**Effective hole mass and minimum direct gap of crystals that contain gallium**

Calculations with LDA in GPAW supply the effective hole mass and minimum direct gap of 8 crystals that contain gallium, which the following table sets side by side. All calculations start from crystal structures that PBE+D3(BJ) has already relaxed. One column, the mean atomic mass, stands apart: the formula determines it, not the calculations.

```
crystal      structure  hole mass (mₑ)  minimum direct gap (eV)  mean atomic mass (u)
Ga5InTe6            Cm             0.2                     0.59                102.42
GaAgBr4           C2/m             1.0                     1.02                 82.87
Ga3InSe4            Cm             0.1                     0.36                 79.98
Ga6In2Se5S3       P3m1             0.2                     0.57                 71.19
GaInS2             R3m             0.3                     0.72                 62.17
Ga3SeS2           C2/m             0.3                     0.99                 58.71
AlGaCl6             C2             1.6                     3.59                 38.68
AlGaB2N4         P-6m2             0.5                     2.54                 21.79
```

- Where the effective hole mass is larger, the minimum direct gap tends to be larger too.
- The trend does not hold for GaAgBr4 and AlGaB2N4. The effective hole mass of GaAgBr4 (1.0 mₑ) exceeds that of AlGaB2N4 (0.5 mₑ), while the minimum direct gap of GaAgBr4 (1.02 eV) is smaller than the 2.54 eV of AlGaB2N4.
- The largest effective hole mass belongs to AlGaCl6 (1.6 mₑ) and the smallest to Ga3InSe4 (0.1 mₑ).
- On average, the effective hole mass comes to 0.2 mₑ for the 4 crystals that contain indium and to 0.8 mₑ for the rest.